### Computed distance to the site's neighbours and change in volume per atom of point defects in crystals that contain platinum

The table below lists the distance to the site's neighbours and change in volume per atom of 7 point defects in crystals that contain platinum, all calculated with MACE-MPA-0 in MACE 0.3.16.

| crystal | crystal structure | defect | mean distance to neighbours (Å) | change in volume (%) |
|---|---|---|---|---|
| Co2NiPt | P3m1 | 11.1% Fe | 2.627 | −1.14 |
| TiPtGe | half-Heusler | Al-doped, cell of 24 atoms | 2.587 | −0.01 |
| V3Pt | Pm-3n | W-doped, cell of 32 atoms | 2.822 | 0.68 |
| Co3Ni3Pt2 | Pmmm | 8.33% Pd | 2.662 | 1.26 |
| CoPtSiGe | Pmc2_1 | Ga-doped, cell of 32 atoms | 2.662 | 1.83 |
| AlPt2 | Pnma | Cd-doped, cell of 24 atoms | 2.793 | 1.84 |
| Pt4SbP7 | R3 | 7.14% Sn | 2.588 | 2.72 |

Among the crystals listed, Pt4SbP7 with 7.14% Sn has the largest change in volume per atom, at 2.72 %, while Co2NiPt with 11.1% Fe has the smallest, at −1.14 %. The changes in volume per atom and distances to the site's neighbours listed here do not follow each other in any evident way.